### Mean nearest-neighbour distance, maximum atomic spin moment and density of states near the Fermi level of crystals of two elements

Here we look at 7 crystals of two elements. For each one, the mean nearest-neighbour distance, maximum atomic spin moment and density of states near the Fermi level were calculated with PBE, using GPAW.

| crystal | structure | mean nearest-neighbour distance (Å) | max. spin moment of an atom (μB) | DOS within 0.2 eV of the Fermi level (states/eV per atom) |
|---|---|---|---|---|
| Ni3Pd | Fm-3m | 2.5135 | 0.708 | 1.53 |
| YCo2 | cubic Laves | 2.6841 | 1.165 | 1.15 |
| MnO | P4_2/mmc | 1.9798 | 3.273 | 0.51 |
| Mn3Fe5 | Im-3m | 2.4472 | 2.137 | 1.16 |
| TiAu2 | I4/mmm | 2.8331 | 0.275 | 0.59 |
| FePb | P2_13 | 2.7744 | 2.567 | 1.06 |
| CoF3 | ReO3 type | 1.9133 | 2.684 | 1.06 |

Broadly speaking, where the mean nearest-neighbour distance is larger, the maximum atomic spin moment is smaller. Compare FePb with Ni3Pd. Although FePb has the larger mean nearest-neighbour distance of the two (2.7744 Å and 2.5135 Å), its maximum atomic spin moment of 2.567 μB is larger than the 0.708 μB of Ni3Pd. The largest mean nearest-neighbour distance in this table is that of TiAu2, 2.8331 Å, while the smallest is that of CoF3, 1.9133 Å.